## Calculated change in volume per atom, distance to the site's neighbours and substitution energy of aluminium-doped crystals

The table lists the change in volume per atom, distance to the site's neighbours and substitution energy of 6 aluminium-doped crystals, calculated with rVV10 in the unnamed plane-wave code.

<table>
<tr><th>crystal</th><th>crystal structure</th><th>defect</th><th>change in volume (%)</th><th>mean distance to neighbours (Å)</th><th>substitution energy (eV)</th></tr>
<tr><td>TiSnSe4</td><td>P3m1</td><td>Al-doped, cell of 24 atoms</td><td>-3.3</td><td>2.602</td><td>-0.925</td></tr>
<tr><td>Sc2Ge2Te5</td><td>P-3m1</td><td>Al-doped, cell of 36 atoms</td><td>-0.5</td><td>2.977</td><td>-0.049</td></tr>
<tr><td>In3Te4</td><td>R-3m</td><td>Al-doped, cell of 28 atoms</td><td>-1.1</td><td>2.928</td><td>0.029</td></tr>
<tr><td>Pb2Bi2Te5</td><td>P-3m1</td><td>Al-doped, cell of 36 atoms</td><td>-0.3</td><td>2.654</td><td>0.273</td></tr>
<tr><td>Sb2AsS2</td><td>C2/m</td><td>Al-doped, cell of 30 atoms</td><td>-0.3</td><td>2.606</td><td>0.640</td></tr>
<tr><td>TiTe2</td><td>CdI2 type</td><td>Al-doped, cell of 27 atoms</td><td>1.0</td><td>2.812</td><td>1.480</td></tr>
</table>

- The change in volume per atom ranges from -3.3 % for Al-doped TiSnSe4 to 1.0 % for Al-doped TiTe2.
- On the whole, the substitution energy and the change in volume per atom rise together: where the substitution energy is higher, the change in volume per atom is mostly larger too.
- The trend does not hold for Al-doped In3Te4 and Al-doped Sc2Ge2Te5. Although Al-doped In3Te4 has the higher substitution energy, 0.029 eV compared with -0.049 eV, its change in volume per atom of -1.1 % is smaller than that of Al-doped Sc2Ge2Te5, -0.5 %.

We consider neutral defects only, and the energies assume that atoms are exchanged with the pure elements.